### Crystals that contain iridium: maximum atomic spin moment, degree of spin polarisation near the Fermi level and density of states near the Fermi level

For 6 crystals that contain iridium, the table gives the maximum atomic spin moment, degree of spin polarisation near the Fermi level and density of states near the Fermi level obtained from LDA calculations in SIESTA 5.4.2. Relaxation of the crystal structures had been done beforehand with r2SCAN.

```
crystal      structure  max. spin moment of an atom (μB)  degree of spin polarisation (%)  DOS within 0.2 eV of the Fermi level (states/eV per atom)
HfCoIrSi2         Cmme                              0.20                             2.19                                                       0.47
CoNi2Ir3Si3       P3m1                              0.42                             5.51                                                       0.90
Co6NiIr          P-6m2                              1.52                            13.51                                                       1.08
Co7Ir3            P3m1                              1.60                            15.55                                                       1.11
MnCoIrGe         F-43m                              3.21                            70.81                                                       0.31
MnIr              Cmmm                              3.24                            11.89                                                       1.00
```

In general, a larger maximum atomic spin moment goes with a higher degree of spin polarisation near the Fermi level in this table. The tendency does not hold for MnIr and Co7Ir3. Of the two, MnIr has the larger maximum atomic spin moment (3.24 μB against 1.60 μB), while its degree of spin polarisation near the Fermi level is lower: 11.89 % against 15.55 %.